For 7 crystals of space group R3m, the formation energy and mean nearest-neighbour distance shown below come from calculations with PBEsol, run in SIESTA 5.4.2. No calculation was needed for the mean atomic mass, which the formula determines.

| crystal | mean atomic mass (u) | formation energy (eV/atom) | mean nearest-neighbour distance (Å) |
|---|---|---|---|
| Ga4InSb3N2 | 78.7 | 0.066 | 2.273 |
| AlIn3Sb2P2 | 84.6 | -0.096 | 2.619 |
| Ga4InSb3P2 | 82.1 | -0.156 | 2.505 |
| Ga4InSb3As2 | 90.9 | -0.167 | 2.564 |
| Al2In2SbAs3 | 78.8 | -0.228 | 2.566 |
| Al7GaNi4 | 41.1 | -0.387 | 2.443 |
| TiRuCN | 43.7 | -0.608 | 2.022 |

As a rule, mean nearest-neighbour distance and mean atomic mass rise together in this table. AlIn3Sb2P2 and Ga4InSb3As2 go against this tendency. AlIn3Sb2P2 has the larger mean nearest-neighbour distance (2.619 Å against 2.564 Å), yet its mean atomic mass is lower than that of Ga4InSb3As2: 84.6 u compared with 90.9 u.

In the series Ga4InSb3N2 2.273 Å, Ga4InSb3P2 2.505 Å, Ga4InSb3As2 2.564 Å, only one element changes, moving down its group, and the mean nearest-neighbour distance grows every time. AlIn3Sb2P2 tops the list for mean nearest-neighbour distance with 2.619 Å, while TiRuCN comes last with 2.022 Å.

A word of caution: calculations like these do not show that each crystal can be made, and some have never existed outside of paper.